# Work function and density of states near the Fermi level of films with (100) faces

For 10 films with (100) faces we calculated work function and density of states near the Fermi level with LDA, using PySCF 2.15.1, and collected the results in the table. All structures used here come from a prior relaxation with PBEsol.

```
crystal	crystal structure	film	work function (eV)	DOS within 0.2 eV of the Fermi level (states/eV per atom)
RuB2(100)	Pmmn	5.7 Å	5.445	0.36
IrSi(100)	Pnma	5.5 Å	4.972	0.88
Ge2SnPb(100)	Pmn2_1	6.6 Å	4.972	0.39
CuAg2Sn(100)	Pmn2_1	6.9 Å	4.849	0.32
W4Mo(100)	C2/m	6.4 Å	4.709	1.00
LaSbTe(100)	P4/nmm	10.9 Å	4.545	0.44
LaIrSi3(100)	I4mm	4.3 Å	4.530	0.64
Sn(100)	I4_1/amd	17.5 Å	4.387	0.52
Hf3Ge2(100)	P4/mbm	7.1 Å	4.192	1.06
SmRuSi(100)	P4/nmm	4.2 Å	3.534	2.24
```

For the density of states near the Fermi level, the two ends of the table are CuAg2Sn(100) at 0.32 states/eV per atom and SmRuSi(100) at 2.24 states/eV per atom. There is a tendency for the density of states near the Fermi level to be lower in crystals whose work function is larger.

An exception appears with IrSi(100) (work function 4.972 eV, density of states near the Fermi level 0.88 states/eV per atom) and LaSbTe(100) (work function 4.545 eV, density of states near the Fermi level 0.44 states/eV per atom): the crystal with the larger work function, IrSi(100), has the higher density of states near the Fermi level. For the 3 crystals that contain silicon, the mean density of states near the Fermi level is 1.25 states/eV per atom. For all other crystals it is 0.58 states/eV per atom.